Survey of volume per atom, density and orbital moment of the most magnetic element across crystals that contain nickel

Calculations with r2SCAN in the unnamed plane-wave code give the volume per atom, density and orbital moment of the most magnetic element of 9 crystals that contain nickel. The table collects the results.

```
crystal	structure	volume per atom (Å³)	density (g/cm³)	orbital moment of the most magnetic element (μB)
NiPt2	I4/mmm	13.875	17.91	0.020
CoNiPt4	P4/nmm	13.931	17.84	0.064
CoNiPt4	P4/mmm	13.948	17.82	0.068
MnZnNiRh	Pmmm	12.857	9.10	0.008
MnNiSn	P6_3/mmc	15.275	8.42	0.009
Mn4Co3Ni	P4/mmm	11.709	8.07	0.007
MnNi	CsCl type	12.440	7.58	0.002
CaCoNiSn2	I-4m2	20.422	6.43	0.071
CaCoNiGe2	I-4m2	16.316	6.17	0.047
```

Crystals with a higher orbital moment of the most magnetic element tend to have a larger volume per atom as well. The rule is not strict. CoNiPt4 (P4/nmm) is an exception. Its orbital moment of the most magnetic element is higher than that of MnNiSn (0.064 μB against 0.009 μB). Yet its volume per atom, 13.931 Å³, is smaller than that of MnNiSn, 15.275 Å³. At the top of the range lies CaCoNiSn2, with an orbital moment of the most magnetic element of 0.071 μB. At the bottom lies MnNi, with 0.002 μB. Consider the 4 crystals that contain manganese. Their mean orbital moment of the most magnetic element is 0.006 μB. The remaining crystals average 0.054 μB.